Listed here are 13 crystals that contain oxygen together with their effective hole mass, effective electron mass and band gap, which were computed with PBE+U using VASP. Before these calculations, all structures were relaxed with PBE.

<table>
<tr><th>crystal</th><th>hole mass (mₑ)</th><th>electron mass (mₑ)</th><th>band gap (eV)</th></tr>
<tr><td>GeSn3O8 (Pmmm)</td><td>1.6</td><td>0.164</td><td>0.542</td></tr>
<tr><td>Ta3SbO10 (Pmm2)</td><td>1.8</td><td>0.593</td><td>0.827</td></tr>
<tr><td>SrAl2SnO6 (Imm2)</td><td>1.3</td><td>0.289</td><td>1.276</td></tr>
<tr><td>Hf3GeO8 (Pmmm)</td><td>2.1</td><td>0.333</td><td>1.406</td></tr>
<tr><td>ScInCu2O4 (P312)</td><td>2.4</td><td>0.526</td><td>1.475</td></tr>
<tr><td>ScInCu2O4 (P-31m)</td><td>1.9</td><td>0.554</td><td>1.514</td></tr>
<tr><td>Ti3GeO8 (Pmmm)</td><td>2.0</td><td>0.535</td><td>1.599</td></tr>
<tr><td>TiMn2SnO6 (R3)</td><td>1.4</td><td>0.489</td><td>1.885</td></tr>
<tr><td>Mg3Zn2O5 (R-3m)</td><td>1.3</td><td>0.310</td><td>2.849</td></tr>
<tr><td>La2ScAlO6 (P4/mmm)</td><td>0.8</td><td>0.656</td><td>2.942</td></tr>
<tr><td>GdGaO3 (R3c)</td><td>2.0</td><td>0.421</td><td>3.371</td></tr>
<tr><td>YGaO3 (R3c)</td><td>2.8</td><td>0.439</td><td>3.408</td></tr>
<tr><td>ScAlO3 (R-3c)</td><td>0.9</td><td>2.106</td><td>3.943</td></tr>
</table>

Within this set, knowing the effective electron mass of a crystal says little about its effective hole mass. Of all the crystals in the table, YGaO3 shows the largest effective hole mass (2.8 mₑ) and La2ScAlO6 the smallest (0.8 mₑ).